Results for films with (010) faces that contain antimony: work function and mean nearest-neighbour distance

For 13 films with (010) faces that contain antimony, the work function and mean nearest-neighbour distance were calculated with PBE, using the unnamed plane-wave code. The values are collected below.

```
crystal          crystal structure                    film  work function (eV)  mean nearest-neighbour distance (Å)
BaCaSb4(010)                     –  9 Å, Ba at the surface               2.822                                3.042
CaEuSb4(010)                     –  9 Å, Eu at the surface               3.606                                3.022
BaPd2BiSb(010)                Pmm2                  17.1 Å               3.731                                2.867
CaSb2(010)                       –  9 Å, Ca at the surface               3.784                                3.009
YbBiSb(010)                   Amm2                   6.9 Å               3.818                                3.175
CaMgSb4(010)                     –  9 Å, Mg at the surface               4.186                                2.967
InAu2Sb(010)                P2_1/m                   8.6 Å               4.205                                2.834
Ru2SbP(010)                 Pmn2_1                  19.4 Å               4.351                                2.442
In2Ni3Sb2(010)                  Cm                   8.1 Å               4.394                                2.555
Ge2BiSbTe5(010)                 Cm                   9.2 Å               4.618                                2.824
CrSb2(010)                    Pnnm                   3.4 Å               4.627                                2.822
GeSnSb2Te5(010)                 Cm                   9.3 Å               4.662                                2.883
Ge2Sb2Te5(010)                  Cm                   9.2 Å               4.676                                2.814
```

Crystals with a larger mean nearest-neighbour distance mostly have a smaller work function, though not in every case. GeSnSb2Te5(010) and Ru2SbP(010) go the other way. Although the mean nearest-neighbour distance of GeSnSb2Te5(010) is larger (2.883 Å versus 2.442 Å), its work function of 4.662 eV is larger than the 4.351 eV found for Ru2SbP(010). The tendency also breaks for YbBiSb(010) and CaEuSb4(010). The mean nearest-neighbour distance is larger for YbBiSb(010) (3.175 Å) than for CaEuSb4(010) (3.022 Å), yet the work function is larger for YbBiSb(010) (3.818 eV) than for CaEuSb4(010) (3.606 eV). Of the crystals in the table, Ge2Sb2Te5(010) has the largest work function, 4.676 eV, and BaCaSb4(010) the smallest, 2.822 eV. BaCaSb4(010) and CaEuSb4(010) have nearly the same mean nearest-neighbour distance, 3.042 Å and 3.022 Å, yet their work functions clearly differ: 2.822 eV and 3.606 eV. Taking only the 4 crystals that contain calcium, the mean work function comes to 3.599 eV, against 4.342 eV for the remaining ones.